## Calculated mean nearest-neighbour distance, density and density of states near the Fermi level of crystals of space group P-62m

The following table holds calculated values. It gives the mean nearest-neighbour distance, density and density of states near the Fermi level for 9 crystals of space group P-62m. The calculations used LDA in VASP. The mean atomic mass is not a result of the calculations. It follows from the formula of each crystal.

| crystal | mean atomic mass (u) | mean nearest-neighbour distance (Å) | density (g/cm³) | DOS within 0.2 eV of the Fermi level (states/eV per atom) |
|---|---|---|---|---|
| Mg2Sn | 55.8 | 3.09 | 4.15 | 0.441 |
| Cu2Ge | 66.6 | 2.42 | 8.32 | 0.280 |
| CaCdGe | 75.0 | 2.82 | 5.81 | 0.100 |
| CaCdSn | 90.4 | 2.97 | 6.11 | 0.130 |
| TaN | 97.5 | 2.07 | 14.61 | 0.095 |
| Hf3Cu4Ge2 | 103.9 | 2.48 | 11.73 | 0.315 |
| CaCdPb | 119.9 | 3.03 | 7.70 | 0.190 |
| HfIrSi | 132.9 | 2.54 | 14.50 | 0.469 |
| GaPt2 | 153.3 | 2.61 | 17.61 | 0.479 |

- No crystal in the table has a mean nearest-neighbour distance above that of Mg2Sn, which is 3.09 Å. None has a mean nearest-neighbour distance below that of TaN, which is 2.07 Å.
- As a rule, a higher density goes with a smaller mean nearest-neighbour distance in this table.
- GaPt2 and Cu2Ge go against this tendency. The density of GaPt2 is higher, at 17.61 g/cm³ against 8.32 g/cm³. Yet its mean nearest-neighbour distance is larger, at 2.61 Å against 2.42 Å.
- The density is almost equal for TaN (14.61 g/cm³) and HfIrSi (14.50 g/cm³). The mean nearest-neighbour distance is not. It is 2.07 Å for TaN and 2.54 Å for HfIrSi.